This table holds densities of states near the Fermi level of 7 crystals that contain germanium. None of it is measured. I calculated everything with PBEsol+SOC in VASP. I relaxed all crystal structures with PBE before these calculations. The mean atomic mass column comes straight from the formula.

```
crystal    structure  mean atomic mass (u)  DOS within 0.2 eV of the Fermi level (states/eV per atom)
Ge9Pb           Imm2                 86.09                                                      0.082
Ge3Sn           P3m1                 84.15                                                      0.097
Si3Ge2Sn5        R3m                 82.31                                                      0.115
LaInGe         P-6m2                108.79                                                      0.289
ZrPtGe2       Pmn2_1                107.89                                                      0.415
Pt2SiGe       P4/mmm                122.72                                                      0.520
LaCdGe         P-6m2                107.98                                                      0.643
```

LaCdGe has the highest density of states near the Fermi level in the table, 0.643 states/eV per atom. Ge9Pb has the lowest, 0.082 states/eV per atom. The mean atomic mass and the density of states near the Fermi level tend to rise together in this table.

Ge9Pb and Si3Ge2Sn5 go against this. Ge9Pb has the higher mean atomic mass (86.09 u against 82.31 u), yet its density of states near the Fermi level is lower: 0.082 states/eV per atom against 0.115 states/eV per atom. LaInGe and LaCdGe have nearly the same mean atomic mass, 108.79 u and 107.98 u, but clearly different densities of states near the Fermi level: 0.289 states/eV per atom and 0.643 states/eV per atom.